Calculated values of formation energy and volume per atom across crystals that contain vanadium

The table lists the formation energy and volume per atom of 18 crystals that contain vanadium. We calculate all values with PBE in CP2K.

| crystal | structure | formation energy (eV/atom) | volume per atom (Å³) |
|---|---|---|---|
| V3IrO6 | R3m | -1.5253 | 20.852 |
| HfVS4 | R-3m | -0.9131 | 18.411 |
| VAlS4 | Cmmm | -0.7577 | 18.409 |
| ScVAlAs | Pm | -0.4053 | 16.884 |
| Ti3VSi4Ge4 | Imm2 | -0.2343 | 15.175 |
| Ta2NbVSi4 | Pmmm | -0.2678 | 15.171 |
| Ti2NbVSi4 | Pmm2 | -0.3958 | 14.686 |
| LaYV2O8 | I-4m2 | -3.0089 | 14.586 |
| LaLuV2O8 | I-4m2 | -2.9768 | 14.347 |
| La2V2O9 | C2/m | -2.4217 | 13.659 |
| VW2Si6 | C2/m | -0.3340 | 13.403 |
| V2GeO | Cmmm | -0.7287 | 12.804 |
| VNiCu | Imm2 | -0.0710 | 11.962 |
| VPO4 | Cmcm | -2.2005 | 11.122 |
| TaNb3V2C6 | C2/m | -0.5526 | 10.624 |
| NbVC2 | P4/mmm | -0.4674 | 10.344 |
| NbVO4 | P-4m2 | -2.3580 | 10.259 |
| VB | Cmcm | -0.8674 | 9.049 |

V3IrO6 has the largest volume per atom in the table (20.852 Å³), and VB has the smallest volume per atom (9.049 Å³). The entries do not reveal a consistent dependence of the volume per atom on the formation energy.